**Crystals that contain lead, with calculated density and Young's modulus**

Using SevenNet and SevenNet-0, the density and Young's modulus were calculated for 17 crystals that contain lead. The results are tabulated below.

```
crystal       structure  density (g/cm³)  Young's modulus (GPa)
Pb6TeSe5           P3m1            6.332                     13
AuGe2Pb2           Aea2           10.106                     18
Cd2PbTe2Se         Imm2            5.649                     18
Zn2PbTe2Se           Cm            5.827                     22
ZrPbS2F2           P4mm            6.353                     34
Cd2Pb3Te2Se3       C2/m            7.500                     47
BaPb3HF7           Amm2            6.718                     51
PbTe          rock salt            7.851                     54
CaPbS2             R-3m            5.095                     71
Sr3PbF8           Pm-3m            5.049                     74
Ca3PbF8           Pm-3m            4.464                     80
PbSbAsO6           P312            6.450                    108
PbAs2O6           P-31m            6.299                    126
TaNbPb2O6        P4/mmm            9.456                    144
Ru3PbO8            Cmmm            7.478                    154
BaZr2PbO6          Pmm2            6.732                    161
SrGe2PbO6        P4/mmm            7.634                    237
```

The densities and Young's moduli listed here do not follow each other in any evident way. Splitting the table by whether the crystals contain oxygen gives mean Young's moduli of 155 GPa for those 6 and 44 GPa for the rest. ZrPbS2F2 and PbAs2O6 have nearly the same density (6.353 g/cm³ and 6.299 g/cm³) but clearly different Young's moduli (34 GPa and 126 GPa).